### Formation energy and elastic constant C12 for a set of crystals of space group P6_3mc that contain sulfur

For 6 crystals of space group P6_3mc that contain sulfur, we calculated the formation energy and elastic constant C12 with MACE-MPA-0, using MACE, and collect the results in the following table.

| crystal | formation energy (eV/atom) | C12 (GPa) |
|---|---|---|
| Be2HgS3 | -0.625 | 43 |
| ZnHg3S4 | -0.294 | 43 |
| Mg2HgS3 | -0.983 | 46 |
| Zn2HgS3 | -0.556 | 46 |
| ZnS | -0.816 | 56 |
| SrMnS3 | -1.111 | 304 |

Looking down the table, one sees that the elastic constant C12 mostly runs opposite to the formation energy: crystals with a higher formation energy usually have a lower elastic constant C12. A comparison of Zn2HgS3 with Be2HgS3 runs against this tendency: Zn2HgS3 has a higher formation energy (-0.556 eV/atom against -0.625 eV/atom), and yet its elastic constant C12, 46 GPa, is higher than the 43 GPa of Be2HgS3.